The elastic constant C33 and transverse speed of sound given here for 16 crystals of space group P4mm were calculated, with MACE-MPA-0 as the method and MACE as the code.

| crystal | C33 (GPa) | transverse speed of sound (km/s) |
|---|---|---|
| ZrHfTi2N4 | 469.06 | 4.1 |
| Nb3Mo3C4 | 510.13 | 4.0 |
| ZrTi2TaN4 | 393.85 | 3.7 |
| Sr2HfTiO6 | 179.51 | 3.6 |
| NbAlCoRh | 324.54 | 3.2 |
| Al7NiPt2Ru4 | 315.21 | 3.2 |
| AlNiRuMo | 255.00 | 3.2 |
| MnFeNi9Pt | 290.02 | 3.1 |
| Al3NiPtRu | 264.43 | 2.9 |
| MnCdCoSi | 180.03 | 2.8 |
| Fe2Ni3Pt3 | 307.11 | 2.7 |
| FeBiSO2 | 159.18 | 2.4 |
| HfAlCoRh | 213.92 | 2.3 |
| HfTaNbRu3 | 210.24 | 1.9 |
| TiTaNb2 | 148.03 | 1.1 |
| AlGaAu | 120.22 | 1.1 |

In most cases, the crystal with the higher elastic constant C33 also has the higher transverse speed of sound. Against the tendency, the transverse speed of sound of Fe2Ni3Pt3 is lower than that of Sr2HfTiO6 (2.7 km/s against 3.6 km/s), even though Fe2Ni3Pt3 has the higher elastic constant C33 (307.11 GPa against 179.51 GPa). The highest elastic constant C33 belongs to Nb3Mo3C4, at 510.13 GPa. The lowest belongs to AlGaAu, at 120.22 GPa. Calculations of this kind do not show whether all of these crystals can be made, and some of them exist only on paper.